Listed here are 13 crystals that contain selenium with their minimum direct gaps, as calculated with TPSS in VASP. Before these calculations I relaxed the crystal structures with a different method, r2SCAN. The mean atomic mass in the table is not a result of the calculations. It follows directly from the formula.

```
crystal,structure,minimum direct gap (eV),mean atomic mass (u)
LaSeF,P6_3/mmc,1.8,79.0
HfCu2HgSeS3,Cm,0.7,85.2
CuBiSeO,P4/nmm,0.3,91.9
Cd5Te4Se,I-4m2,0.8,115.1
Cd4Te3Se,R3m,0.5,113.9
Li2ZrSeO6,R3,2.9,28.0
Cd8Se5S3,R3m,0.8,86.9
Zn8Se5S3,R3m,1.6,63.4
Zn2Cd3Se5,R3m,0.8,86.3
Ga2HgSe4,I-4,1.1,93.7
Cd3Te2Se,P3m1,0.5,111.9
ZnSe,wurtzite,1.5,72.2
SnPb2Te2Se,P-3m1,0.4,144.5
```

I find the largest minimum direct gap for Li2ZrSeO6 and the smallest for CuBiSeO, at 2.9 eV and 0.3 eV respectively. Where one crystal has a larger minimum direct gap than another, its mean atomic mass is usually lower. Compare Cd5Te4Se and CuBiSeO. Although the minimum direct gap of Cd5Te4Se (0.8 eV) is larger than that of CuBiSeO (0.3 eV), the mean atomic mass of Cd5Te4Se (115.1 u) is higher than that of CuBiSeO (91.9 u). Ga2HgSe4 and HfCu2HgSeS3 depart from the tendency as well. Although Ga2HgSe4 has the larger minimum direct gap of the two (1.1 eV versus 0.7 eV), its mean atomic mass (93.7 u) is higher than that of HfCu2HgSeS3 (85.2 u). The 4 crystals that contain tellurium have a mean minimum direct gap of 0.6 eV. The others average 1.3 eV.